Calculated surface energy and maximum atomic spin moment of films that contain nickel

The surface energy and maximum atomic spin moment listed here for 15 films that contain nickel are calculated values. We obtained them with PBEsol in GPAW.

```
crystal	crystal structure	film	surface energy (J/m²)	max. spin moment of an atom (μB)
FeNiF4(010)	Cmmm	6.7 Å	0.4	3.8
NaNiO2(100)	C2/m	5.0 Å	0.8	0.6
CoNiPt2(110)	Pmmm	8.6 Å	2.0	2.0
NiPd(11-20)	R-3m	5.3 Å	2.1	1.0
AlCoNi(11-20)	P3m1	3.9 Å	2.1	1.6
Fe2NiSi(110)	F-43m	7.9 Å	2.2	2.8
CoNi2(0001)	P-3m1	12.0 Å	2.2	1.8
FeCo2Ni3(100)	C2/m	4.0 Å	2.3	2.8
NiCu(11-20)	R-3m	7.4 Å	2.4	0.5
Fe3NiP2(100)	Pmn2_1	7.0 Å	2.4	2.3
MnNi3(111)	Cu3Au type	6.1 Å	2.5	3.4
CoNi3B2(110)	Fmm2	3.6 Å	2.7	1.1
CoNiRu(11-20)	P3m1	6.4 Å	2.8	1.7
Fe4Ni(110)	I4/m	8.8 Å	3.0	2.9
Co4Ni(001)	Immm	18.3 Å	3.0	1.8
```

Sorting by surface energy does not put the crystals in any recognisable order of maximum atomic spin moment. On average, the maximum atomic spin moment is 2.9 μB for the 5 crystals that contain iron, and 1.6 μB for the rest.